The table below collects the mean nearest-neighbour distance and density for 13 crystals that contain barium, computed with MACE-MPA-0 in MACE 0.3.16. Unlike the other columns, the mean atomic mass follows from the formula alone.

| crystal | structure | mean nearest-neighbour distance (Å) | density (g/cm³) | mean atomic mass (u) |
|---|---|---|---|---|
| BaSn3 | P6_3/mmc | 3.226 | 6.328 | 123.37 |
| BaPt5 | P6/mmm | 2.803 | 15.434 | 185.46 |
| BaO2 | fluorite | 2.689 | 4.694 | 56.44 |
| BaMn2P2 | I4/mmm | 2.487 | 5.534 | 61.83 |
| Ba2TlCuO5 | P4/mmm | 2.249 | 7.129 | 69.18 |
| Ba2YTaO6 | C2/m | 2.203 | 6.834 | 64.05 |
| Ba2LaTlCu2O7 | Pmm2 | 2.197 | 7.092 | 65.93 |
| Ba2Ca2HgPd3O8 | P4/mmm | 2.183 | 6.428 | 62.67 |
| Ba2YTi3O8 | P4/mmm | 2.150 | 5.678 | 45.37 |
| BaCuSnO4 | I4mm | 2.127 | 6.487 | 54.80 |
| BaCa2Ti3O9 | Cmmm | 2.106 | 4.580 | 33.67 |
| Ba2SrTi3O9 | P4mm | 2.089 | 5.515 | 43.32 |
| BaNaCePO6 | F-43m | 2.024 | 5.472 | 42.74 |

Nothing in the table has a mean nearest-neighbour distance above that of BaSn3, 3.226 Å, or below that of BaNaCePO6, 2.024 Å. There's a trend here: go to a larger mean nearest-neighbour distance and the mean atomic mass tends to be higher too. Take BaO2 and Ba2LaTlCu2O7, though. The mean nearest-neighbour distance of BaO2 is larger, 2.689 Å to 2.197 Å, but its mean atomic mass, at 56.44 u, is lower than the 65.93 u of Ba2LaTlCu2O7.

Some of these crystals exist only on paper, and calculations of this kind cannot tell whether all of them can be made.